Below you'll find maximum gap near the Fermi level, outward shift of the neighbours and defect formation energy for 9 point defects in crystals that contain arsenic. These are calculated values. I used GPAW 26.7.0 with PBEsol.

| crystal | crystal structure | defect | max. gap near the Fermi level (eV) | mean outward shift of neighbours (Å) | defect formation energy (eV) |
|---|---|---|---|---|---|
| GaAlAs2 | Cm | As vacancy (site 4 of 4), cell of 31 atoms | 0.694 | -0.31 | 3.69 |
| AlAs | Cmc2_1 | Al vacancy, −1% biaxial strain in the (10-10) plane, cell of 31 atoms | 1.248 | -0.28 | 3.98 |
| Ga3AlAs4 | R3m | Al vacancy, cell of 31 atoms | 0.405 | -0.20 | 3.60 |
| AlGa2As3 | Cm | Al vacancy (site 1 of 2), cell of 23 atoms | 0.484 | -0.20 | 3.50 |
| GaInAs2 | P-4m2 | As vacancy, cell of 31 atoms | 0.479 | -0.20 | 2.61 |
| Al3Tl3SbAs2P3 | P31m | As-on-Tl antisite (next to 1 As and 3 P), cell of 36 atoms | 0.328 | -0.06 | 0.71 |
| FeAsCl | Pmn2_1 | Fe-on-As antisite, cell of 24 atoms | 0.312 | -0.05 | 2.41 |
| Al2AsP | P-4m2 | As-on-P antisite, cell of 32 atoms | 1.128 | 0.06 | 0.28 |
| Na3As | P6_3/mmc | Na-on-As antisite, cell of 24 atoms | 0.762 | 0.15 | 1.79 |

For defect formation energy, the Al vacancy in AlAs is at the top with 3.98 eV. The As-on-P antisite in Al2AsP is at the bottom with 0.28 eV. Crystals with a higher defect formation energy mostly have a smaller outward shift of the neighbours. It's a tendency, not a rule. The trend breaks for the Al vacancy in AlAs and the As vacancy in GaAlAs2. Their defect formation energies are 3.98 eV and 3.69 eV, their outward shifts of the neighbours -0.28 Å and -0.31 Å. So the Al vacancy in AlAs has the higher defect formation energy but a larger outward shift of the neighbours.

The defect energies assume neutral defects. Atoms are exchanged with the pure elements.